# Crystals that contain oxygen: effective hole mass and minimum direct gap

This table holds effective hole mass and minimum direct gap for 10 crystals that contain oxygen. The calculations used GLLB-SC as implemented in GPAW 26.7.0. Geometries were taken from an earlier relaxation with PBEsol.

\begin{tabular}{lrr}
\hline
crystal & hole mass (mₑ) & minimum direct gap (eV) \\
\hline
HfTiO4 (I4\_1md) & 2.4 & 4.7 \\
LiCNO (R3m) & 1.9 & 8.2 \\
SiO2 (Fddd) & 2.6 & 9.8 \\
ScTlMo2O8 (P-3m1) & 1.6 & 5.3 \\
TiO2 (C2/m) & 3.7 & 5.2 \\
NbVAg2O6 (Fm-3m) & 1.8 & 1.5 \\
MgTi2GeO6 (R3) & 3.4 & 3.0 \\
LiBO2 (P2\_1/c) & 2.3 & 9.6 \\
MgRh2O4 (spinel) & 2.8 & 2.6 \\
ZrHfSi2O8 (I-4) & 1.5 & 7.8 \\
\hline
\end{tabular}

In this set, the effective hole mass does not follow the minimum direct gap in any clear way.

Calculations like these cannot tell whether each crystal can be made. Some of them exist only on paper.